**The minimum direct gap and effective electron mass of crystals of three elements**

The values in the table come from PBE calculations in GPAW and give the minimum direct gap and effective electron mass of 10 crystals of three elements. For the structures, we rely on a prior relaxation with r2SCAN.

```
crystal,structure,minimum direct gap (eV),electron mass (mₑ)
TiSi3O8,P3,4.231,3.94
SiGeO4,P1,4.616,0.81
Tl3AsO3,R3m,1.949,0.60
Y3CF5,P-62m,1.339,0.59
Cs3AuTe,P6_3/mmc,2.032,0.57
PbClF,P4/nmm,3.414,0.44
CaAl2C2,P-3m1,1.867,0.39
NaTlCl3,Fm-3m,1.456,0.27
NaBiTe2,Fdd2,0.977,0.21
Zn3TeSe2,P6_3mc,0.606,0.09
```

Crystals with a larger minimum direct gap tend to have a larger effective electron mass as well, though the relation is not strict. The tendency does not hold for PbClF and Tl3AsO3. With 3.414 eV against 1.949 eV, PbClF has the larger minimum direct gap, yet its effective electron mass is smaller: 0.44 mₑ against 0.60 mₑ. Another exception appears with CaAl2C2 and Y3CF5. The minimum direct gap of CaAl2C2 is larger, 1.867 eV compared with 1.339 eV for Y3CF5, but its effective electron mass (0.39 mₑ) is smaller than that of Y3CF5 (0.59 mₑ).